All 19 crystals that contain carbon in the table were calculated in UPET with PET-MAD-S 1.6, and the elastic constant C33 and Young's modulus given are the resulting values.

```
crystal,structure,C33 (GPa),Young's modulus (GPa)
Ba2Ag2CS,P-6m2,27,33
Ca2Y2P2C,P-6m2,113,62
In2TeC,R3m,99,69
Al4SiC2,R3m,200,94
Si5Ge3SnC3,P3m1,269,155
SiPbC2,P6_3mc,281,219
Si4SnC3,P3m1,363,230
NbMoCN,R3m,396,241
SiSnC3,R3m,487,259
WSiC2,P6_3mc,514,287
Ge5PbC6,P3m1,396,295
TaVC,P3m1,453,300
TaVC2,P-6,565,311
Ta4NbC5,R-3m,358,344
HfTa3C4,P4/mmm,595,369
Zr2Hf2C3N,R-3m,402,378
Ti4MoC5,R-3m,442,411
Hf2Mo2CN3,P-6m2,598,427
NbMoCN,P6_3mc,568,433
```

The elastic constant C33 is highest for Hf2Mo2CN3 and lowest for Ba2Ag2CS, at 598 GPa and 27 GPa respectively. On the whole, crystals with a higher elastic constant C33 also have a higher Young's modulus, though the trend is not strict. This does not hold for SiSnC3 and Ta4NbC5. The elastic constant C33 of SiSnC3 is higher (487 GPa against 358 GPa), but its Young's modulus of 259 GPa is lower than the 344 GPa of Ta4NbC5. Another counter-example: although WSiC2 has a higher elastic constant C33 than Zr2Hf2C3N (514 GPa and 402 GPa respectively), its Young's modulus is lower, at 287 GPa compared with 378 GPa. The mean elastic constant C33 is 532 GPa for the 3 crystals that contain hafnium and 346 GPa for all the others.